The table below lists the band gap, electron affinity and ionisation energy of 9 films with (001) faces. I calculated all values with LDA in Quantum ESPRESSO 7.5.

| crystal | crystal structure | film | band gap (eV) | electron affinity (eV) | ionisation energy (eV) |
|---|---|---|---|---|---|
| Fe3Se2S4(001) | – | 8 Å, Se at the surface | 0.31 | 4.68 | 5.0 |
| RbAgF2(001) | – | 11 Å, Ag at the surface | 1.65 | 5.13 | 6.8 |
| SrS(001) | rock salt | 11.8 Å | 2.20 | 2.54 | 4.7 |
| TiO2(001) | P4_2/mnm | 5.8 Å | 2.76 | 4.34 | 7.1 |
| MgSiO3(001) | Pnma | 9.5 Å | 3.59 | 3.40 | 7.0 |
| CaMoO4(001) | I4_1/a | 5.5 Å | 3.68 | 3.93 | 7.6 |
| LaTaO4(001) | P2_1/c | 3.8 Å | 4.28 | 1.93 | 6.2 |
| RbF(001) | rock salt | 10.9 Å | 5.12 | 0.95 | 6.1 |
| LiF(001) | rock salt | 9.8 Å | 7.17 | 0.86 | 8.0 |

In most cases, the crystals whose band gap is larger are those whose electron affinity is smaller. There are exceptions, such as CaMoO4(001) and SrS(001): CaMoO4(001) has the larger band gap (3.68 eV against 2.20 eV), yet its electron affinity is larger (3.93 eV against 2.54 eV). No crystal in the table has a band gap above that of LiF(001) (7.17 eV) or below that of Fe3Se2S4(001) (0.31 eV).